For 9 crystals of space group Cm, the effective hole mass, effective electron mass and formation energy were calculated with PBEsol, using SIESTA 5.4.2, and the results are collected in the table. No calculation enters the mean atomic mass, which follows from the composition given by each formula.

```
crystal      hole mass (mₑ)  electron mass (mₑ)  mean atomic mass (u)  formation energy (eV/atom)
Al3Ga2Sb4As             0.1               0.052                    78                     -0.1632
Al2In3As2P3             0.2               0.079                    64                     -0.3223
Zn3CdO4                 0.3               0.090                    47                     -1.4129
AlIn2N3                 0.3               0.107                    50                     -0.5607
AlGa4InN6               0.5               0.166                    42                     -0.7582
Rb2IBrO6                0.5               0.386                    47                     -0.9962
Ti2SnPb3O9              0.6               1.222                    65                     -2.2153
K4AgAuBiSb              1.2               0.349                    99                     -0.4129
Zr3HfO8                 3.4               2.314                    48                     -3.6108
```

As a rule, where the effective hole mass is larger, the effective electron mass is larger too. The effective hole mass of K4AgAuBiSb is larger than that of Rb2IBrO6, 1.2 mₑ compared with 0.5 mₑ, and still its effective electron mass is smaller: 0.349 mₑ for K4AgAuBiSb, 0.386 mₑ for Rb2IBrO6. Splitting the table into the 4 crystals that contain aluminium and the rest gives mean effective hole mass values of 0.3 mₑ and 1.2 mₑ. No crystal here exceeds Zr3HfO8 in effective hole mass, which reaches 3.4 mₑ, and none falls below Al3Ga2Sb4As, which comes to 0.1 mₑ.